The following table contains the Poisson's ratio and transverse speed of sound of 6 crystals that contain silicon. None of the values are measured. They were obtained from calculations with MACE-MPA-0 in MACE 0.3.16. The column for mean atomic mass comes from the chemical formula alone and not from the calculations. It should be kept in mind that such calculations do not establish whether each of these crystals can be synthesized. Some are known only as theoretical structures.

| crystal | Poisson's ratio | transverse speed of sound (km/s) | mean atomic mass (u) |
|---|---|---|---|
| Pt6Si2Ge (P31m) | 0.396 | 1.60 | 144 |
| ZrPtSi2 (Pmn2_1) | 0.366 | 2.22 | 86 |
| ZnCdSiO4 (Imma) | 0.359 | 2.93 | 39 |
| Ti2CoPdSi4 (Pm) | 0.337 | 2.98 | 47 |
| MgZn2CdSi2O8 (C2/m) | 0.327 | 3.58 | 32 |
| ZrTiMoSi6 (P2) | 0.247 | 4.75 | 45 |

The order of the crystals by transverse speed of sound is the exact opposite of their order by Poisson's ratio. The highest transverse speed of sound in the table belongs to ZrTiMoSi6 (4.75 km/s), while Pt6Si2Ge has the lowest (1.60 km/s).